The following table gives maximum gap near the Fermi level, distance to the site's neighbours and change in volume per atom for 13 point defects in crystals that contain sulfur. These are calculated values, obtained with VASP at the PBEsol level.

\begin{tabular}{lrrrrr}
\hline
crystal & crystal structure & defect & max. gap near the Fermi level (eV) & mean distance to neighbours (Å) & change in volume (\%) \\
\hline
BaFe2S4 & P6\_322 & Ni-doped, cell of 28 atoms & 0.203 & 2.1447 & -1.15 \\
Zr2SN2 & P6\_3/mmc & As-doped, cell of 30 atoms & 0.431 & 2.9971 & 1.06 \\
RuS2 & Pa-3 & Se-doped, cell of 24 atoms & 0.456 & 2.3659 & 1.25 \\
BeS2 & Cccm & 12.5\% Lu, +4.5\% biaxial strain in the (001) plane & 0.573 & 2.5406 & 3.55 \\
MgCdSeS & Pmm2 & Sb-doped, cell of 24 atoms & 0.670 & 2.7622 & 2.37 \\
Zn4TeSe2S & Pmm2 & As-doped, cell of 32 atoms & 0.834 & 2.4070 & -1.83 \\
Lu2MgS4 & spinel & Ga-doped, cell of 28 atoms & 1.050 & 2.4109 & -0.85 \\
Mg3TeSeS & P3m1 & Cd-doped, cell of 24 atoms & 1.223 & 2.6174 & 0.63 \\
BaPbS2 & R-3m & Sb-doped, cell of 28 atoms & 1.224 & 3.2076 & 1.78 \\
Zn3CdSeS3 & Pm & As-doped, +1\% biaxial strain in the (001) plane, cell of 32 atoms & 1.244 & 2.4151 & 0.00 \\
Zn2SeS & P-4m2 & Ag-doped, cell of 32 atoms & 1.408 & 2.4630 & 0.76 \\
Na3AsS4 & I-43m & Ge-doped, cell of 32 atoms & 1.440 & 2.2264 & -0.78 \\
MgZn2S3 & P3m1 & Te-doped, cell of 48 atoms & 1.723 & 2.6080 & 1.64 \\
\hline
\end{tabular}

For distance to the site's neighbours, the extremes are Sb-doped BaPbS2 at 3.2076 Å and Ni-doped BaFe2S4 at 2.1447 Å, the former being the largest and the latter the smallest in the table. There is a general tendency for the distance to the site's neighbours to be larger where the change in volume per atom is larger. This does not hold for every pair. BeS2 with 12.5% Lu has the larger change in volume per atom (3.55 % against 1.06 % for As-doped Zr2SN2), yet its distance to the site's neighbours is smaller: 2.5406 Å against 2.9971 Å. Another exception concerns Se-doped RuS2 and Cd-doped Mg3TeSeS. Although Se-doped RuS2 has the larger change in volume per atom of the two, 1.25 % as opposed to 0.63 %, its distance to the site's neighbours of 2.3659 Å is smaller than the 2.6174 Å found for Cd-doped Mg3TeSeS.